# Computed formation energy, mean nearest-neighbour distance and band gap of crystals that contain oxygen

All values in the following table come from PBE calculations in VASP 6.6.1 and give the formation energy, mean nearest-neighbour distance and band gap of 9 crystals that contain oxygen. Band gaps calculated with PBE are usually smaller than measured ones.

| crystal | formation energy (eV/atom) | mean nearest-neighbour distance (Å) | band gap (eV) |
|---|---|---|---|
| LiTiC2O6 (R32) | -1.8388 | 1.47 | 0.0 |
| HfTi2GeO8 (P2/m) | -2.7810 | 1.96 | 1.7 |
| TaFePb2O6 (Fm-3m) | -1.7480 | 2.18 | 0.3 |
| MnPO4 (Cmcm) | -1.9901 | 1.60 | 0.0 |
| LaNbO4 (Cmmm) | -2.9405 | 2.06 | 2.0 |
| Li2NbOsO6 (R3) | -1.9311 | 1.97 | 0.0 |
| ZrTi2Pb3O9 (Pmm2) | -2.3860 | 2.02 | 2.2 |
| Mg2TiO4 (Imma) | -2.8951 | 1.99 | 2.6 |
| V3GaO6 (R3) | -1.9442 | 1.76 | 0.0 |

Crystals with a larger band gap mostly have a lower formation energy, although the trend is not strict. TaFePb2O6 and MnPO4 break the pattern: TaFePb2O6 has the larger band gap of the two (0.3 eV versus 0.0 eV), and still its formation energy (-1.7480 eV/atom) is higher than that of MnPO4 (-1.9901 eV/atom). For the 4 crystals that contain titanium, the band gap averages 1.6 eV, whereas the other crystals come to 0.5 eV on average.